The numbers in this table are calculated, not measured: longitudinal speed of sound and lattice parameter a for 9 crystals with the half-Heusler structure, from PBEsol runs in Quantum ESPRESSO 7.5.

\begin{tabular}{lrr}
\hline
crystal & longitudinal speed of sound (km/s) & a (Å) \\
\hline
ScNiSb & 5.6 & 6.03 \\
TaRuP & 5.5 & 5.79 \\
VRuSb & 5.4 & 5.97 \\
ZrRuTe & 5.3 & 6.25 \\
TiAlAu & 5.0 & 6.04 \\
NbTlPt & 4.2 & 6.25 \\
LiZnSb & 4.1 & 6.28 \\
MgPtSb & 4.1 & 6.27 \\
LiHgP & 3.9 & 6.06 \\
\hline
\end{tabular}

The longitudinal speed of sound of ScNiSb is highest in the table at 5.6 km/s, while that of LiHgP is lowest at 3.9 km/s. Roughly speaking, lattice parameter a runs against longitudinal speed of sound: a higher longitudinal speed of sound mostly goes with a smaller lattice parameter a.

Compare ZrRuTe with LiHgP: longitudinal speed of sound is 5.3 km/s and 3.9 km/s, lattice parameter a is 6.25 Å and 6.06 Å. So ZrRuTe has the higher longitudinal speed of sound but the larger lattice parameter a. Splitting the table: the 3 crystals that contain ruthenium average 5.4 km/s in longitudinal speed of sound, the rest 4.5 km/s.